This table collects 8 crystals of space group Cm together with their bulk modulus, formation energy and mean nearest-neighbour distance. The values come from calculations with PBEsol, run in the unnamed plane-wave code. The mean atomic mass in the table is not a result of the calculations. It follows directly from the chemical formula.

```
crystal        bulk modulus (GPa)  formation energy (eV/atom)  mean nearest-neighbour distance (Å)  mean atomic mass (u)
Sn3Pb3Te2SeS3               47.03                     -0.4296                                 2.90                 117.3
In4SbP3                     58.67                     -0.1425                                 2.57                  84.2
TaNbSb2                    144.19                     -0.1100                                 2.77                 129.3
AlGa4InN6                  178.98                     -0.5980                                 1.94                  42.1
ScAlIn2N4                  150.35                     -0.7445                                 2.00                  44.7
Sn3Pb3TeSe2S3               50.97                     -0.4609                                 2.90                 113.3
Al2GaIn3As3P3               67.86                     -0.2808                                 2.47                  65.5
Zr3HfTi2N6                 270.49                     -1.8781                                 2.18                  52.7
```

The highest bulk modulus belongs to Zr3HfTi2N6 (270.49 GPa), and the lowest to Sn3Pb3Te2SeS3 (47.03 GPa). Crystals with a larger mean nearest-neighbour distance mostly have a lower bulk modulus. The trend is not followed by TaNbSb2 and In4SbP3. The mean nearest-neighbour distance of TaNbSb2 is larger (2.77 Å, against 2.57 Å for In4SbP3), while the bulk modulus of TaNbSb2, at 144.19 GPa, is higher than the 58.67 GPa of In4SbP3. On average, the bulk modulus is 199.94 GPa for the 3 crystals that contain nitrogen and 73.74 GPa for the remaining ones.